Elastic constant C13 and elastic constant C11 for a set of crystals of four elements

The values below are calculated, not measured. They give the elastic constant C13 and elastic constant C11 of 9 crystals of four elements, from SevenNet-l3i5+D3(BJ) runs in SevenNet.

\begin{tabular}{lrrr}
\hline
crystal & structure & C13 (GPa) & C11 (GPa) \\
\hline
AlGaIn2O6 & P-6m2 & 123.31 & 267.4 \\
ScAlB2N4 & P-42m & 167.89 & 301.1 \\
CeCuSiH & P-3m1 & 83.54 & 196.0 \\
MgSn2PbO4 & I4mm & 8.86 & 144.3 \\
YSc2AlO6 & R32 & 75.59 & 270.0 \\
AlGaCu2O4 & P-3m1 & 109.86 & 249.4 \\
Ba5Ta2Nb2O15 & P-3m1 & 71.42 & 221.4 \\
ScAlIn2O6 & R3 & 107.21 & 309.3 \\
ScZnInO4 & R3m & 90.40 & 228.1 \\
\hline
\end{tabular}

The elastic constant C11 is highest for ScAlIn2O6 (309.3 GPa) and lowest for MgSn2PbO4 (144.3 GPa). The elastic constant C13 and the elastic constant C11 tend to rise together. A higher elastic constant C13 usually comes with a higher elastic constant C11. Compare AlGaIn2O6 and ScAlIn2O6: elastic constant C13 123.31 GPa and 107.21 GPa, elastic constant C11 267.4 GPa and 309.3 GPa. Here the crystal with the higher elastic constant C13 has the lower elastic constant C11, against the trend. The same happens with AlGaCu2O4 and YSc2AlO6. Here AlGaCu2O4 has the higher elastic constant C13 (109.86 GPa, while YSc2AlO6 has 75.59 GPa). Still, AlGaCu2O4 has the lower elastic constant C11: 249.4 GPa against 270.0 GPa. The mean elastic constant C11 is 279.4 GPa for the 5 crystals that contain aluminium, and 197.4 GPa for the rest. These calculations do not show whether all of these crystals can be made. Some of them exist only on paper.